### Crystals of four elements: density and formation energy

The table lists 11 crystals of four elements with their density and formation energy. All values were calculated with PET-OMat-S in UPET.

| crystal | density (g/cm³) | formation energy (eV/atom) |
|---|---|---|
| K4MgAsP (R3m) | 1.77 | -0.385 |
| AlGa2InP4 (Amm2) | 3.79 | -0.402 |
| K2Hg3Ge2S8 (C2) | 4.28 | -0.542 |
| InTlBrCl (P4mm) | 5.70 | -0.936 |
| La2MnAlSe6 (Fm-3m) | 5.80 | -1.060 |
| ZnIn3Se3S (Pm-3m) | 5.97 | -0.418 |
| SiGeSn2N4 (Pmc2_1) | 5.99 | -0.219 |
| MnCoNi5Pd (Pmm2) | 9.18 | -0.018 |
| NiCu2Ag3Sn2 (R3m) | 9.26 | 0.044 |
| CuAgPdSn (R3m) | 9.81 | -0.149 |
| CoAgPdSn (Pm) | 9.93 | -0.022 |

Among these crystals, the density is highest for CoAgPdSn (9.93 g/cm³). It is lowest for K4MgAsP (1.77 g/cm³). In most cases, the crystal with the higher density also has the higher formation energy. Some pairs break this pattern. Against the trend, the formation energy of La2MnAlSe6 is lower than that of K4MgAsP, at -1.060 eV/atom against -0.385 eV/atom. This holds although the density of La2MnAlSe6 is higher, at 5.80 g/cm³ against 1.77 g/cm³. InTlBrCl and AlGa2InP4 form one more exception. With 5.70 g/cm³, InTlBrCl has a higher density than AlGa2InP4 with 3.79 g/cm³. Even so, InTlBrCl has a lower formation energy, at -0.936 eV/atom against -0.402 eV/atom. For the 3 crystals that contain silver, the density averages 9.67 g/cm³. For all others it averages 5.31 g/cm³.